A table of band gaps for crystals of four elements

The values in the table below are the band gaps of 13 crystals of four elements, calculated with OFR2 using VASP. For the structures, I took the ones previously relaxed with HSE06. Unlike the other columns, the mean atomic mass was not calculated but simply taken from the formula.

```
crystal      structure  mean atomic mass (u)  band gap (eV)
ZnCu2SiTe4       I-42m                  91.4            0.4
ZnGaAgSe3           Cm                  80.0            0.2
ZnSnAsP     I2_12_12_1                  72.5            0.5
AlGa3Ag4S8          C2                  57.8            1.4
BaTi2PbO6         Pmm2                  53.6            2.3
Y3Sc2InN6         C2/m                  46.3            0.8
Sc3In3WO12          R3                  45.0            3.1
Y3Sc2GaN6         C2/m                  42.5            0.6
Sc3Ga3WO12          R3                  37.9            3.5
BaCaTi2O6         Pmm2                  36.9            2.4
Sc3Al3WO12          R3                  31.1            3.6
ZnPCN             Fdd2                  30.6            1.8
ZnAlNO          Pca2_1                  30.6            2.3
```

No crystal in the table has a band gap above that of Sc3Al3WO12, which is 3.6 eV, or below that of ZnGaAgSe3, which is 0.2 eV. The mean atomic mass and the band gap broadly run against each other here, so that a higher mean atomic mass usually comes with a smaller band gap. Not every pair fits, though. Sc3In3WO12 has a mean atomic mass of 45.0 u and ZnPCN one of 30.6 u, so Sc3In3WO12 is the one with the higher mean atomic mass, and still its band gap of 3.1 eV is larger than the 1.8 eV of ZnPCN.